Listed below are 18 crystals that contain gallium with their elastic constant C12 and Young's modulus, as calculated with PBEsol in VASP.

```
crystal,structure,C12 (GPa),Young's modulus (GPa)
MgTiGaIr,F-43m,146,162
Ga4C3,R-3m,108,250
AlGaIn2S6,P-6m2,83,80
Ga2CuAsS2,I-4m2,34,98
GaIn2As3,P3m1,39,76
Al2Ga2InP5,I-4m2,33,114
Al4GaSb5,I-4,34,74
Y3GaN4,R-3m,136,190
GaAl3N4,I-42m,156,290
Y3GaN4,P-43m,114,87
GaCu2BS4,I-42m,86,122
ScGaN2,P3m1,119,155
TaGaNi2,Heusler,205,127
YSc2GaN4,R-3m,135,261
La3GaN4,Pm-3m,112,118
GaInCdTe4,I-4,23,42
Ga2Au,CdI2 type,58,72
Al3GaIn2Sb6,P3m1,35,64
```

The Young's modulus ranged from 42 GPa for GaInCdTe4 to 290 GPa for GaAl3N4. The crystals with the higher elastic constant C12 generally also had the higher Young's modulus. Not every crystal followed this tendency. Ga2Au, with an elastic constant C12 of 58 GPa, had a higher elastic constant C12 than Al2Ga2InP5 (33 GPa), yet its Young's modulus of 72 GPa was lower than the 114 GPa of Al2Ga2InP5. Another exception was found for TaGaNi2 and Ga4C3. Although TaGaNi2 had the higher elastic constant C12, at 205 GPa compared with 108 GPa for Ga4C3, its Young's modulus (127 GPa) was lower than that of Ga4C3 (250 GPa). Divided into the 5 crystals that contain indium and the remaining ones, the table gave mean values of Young's modulus of 75 GPa and 154 GPa.